Calculations with r2SCAN, carried out in GPAW, yielded the density, minimum direct gap and mean nearest-neighbour distance of the 18 crystals that contain boron shown in the table.

<table>
<tr><th>crystal</th><th>density (g/cm³)</th><th>minimum direct gap (eV)</th><th>mean nearest-neighbour distance (Å)</th></tr>
<tr><td>SrAl2B2S7 (R32)</td><td>1.999</td><td>2.9</td><td>1.994</td></tr>
<tr><td>B2S3 (P3_121)</td><td>2.147</td><td>2.5</td><td>1.805</td></tr>
<tr><td>LiBS2 (R3m)</td><td>2.233</td><td>1.5</td><td>1.968</td></tr>
<tr><td>VBO4 (I-4)</td><td>2.533</td><td>3.3</td><td>1.502</td></tr>
<tr><td>B6P (R-3m)</td><td>2.611</td><td>2.7</td><td>1.764</td></tr>
<tr><td>BBr3 (P6_3/m)</td><td>3.548</td><td>0.9</td><td>2.370</td></tr>
<tr><td>LuScB2S6 (R-3)</td><td>3.596</td><td>2.4</td><td>1.982</td></tr>
<tr><td>BSi2As (I-42d)</td><td>3.619</td><td>0.3</td><td>2.119</td></tr>
<tr><td>GaBP2 (R3m)</td><td>3.685</td><td>1.4</td><td>2.082</td></tr>
<tr><td>Ga2BP3 (P3m1)</td><td>3.819</td><td>1.1</td><td>2.171</td></tr>
<tr><td>CaSnB2O6 (R-3)</td><td>4.170</td><td>5.2</td><td>1.544</td></tr>
<tr><td>AlBAs2 (P-4m2)</td><td>4.291</td><td>1.0</td><td>2.223</td></tr>
<tr><td>InBP2 (P-4m2)</td><td>4.362</td><td>0.7</td><td>2.182</td></tr>
<tr><td>Ga3InB4O12 (R32)</td><td>4.896</td><td>3.5</td><td>1.504</td></tr>
<tr><td>Ga2BAs3 (P3m1)</td><td>5.231</td><td>0.3</td><td>2.266</td></tr>
<tr><td>FeB2 (Pnma)</td><td>6.017</td><td>0.8</td><td>1.827</td></tr>
<tr><td>InBN2 (P3m1)</td><td>6.080</td><td>1.2</td><td>1.702</td></tr>
<tr><td>InBN2 (P-4m2)</td><td>6.396</td><td>1.1</td><td>1.781</td></tr>
</table>

With 2.370 Å, the mean nearest-neighbour distance of BBr3 is the largest in the table. That of VBO4, 1.502 Å, is the smallest. Crystals with a larger minimum direct gap tend to have a smaller mean nearest-neighbour distance. The tendency is not followed by SrAl2B2S7 and InBN2 (P3m1). Although the minimum direct gap of SrAl2B2S7 is larger (2.9 eV against 1.2 eV), its mean nearest-neighbour distance is larger than that of InBN2 (P3m1) (1.994 Å against 1.702 Å).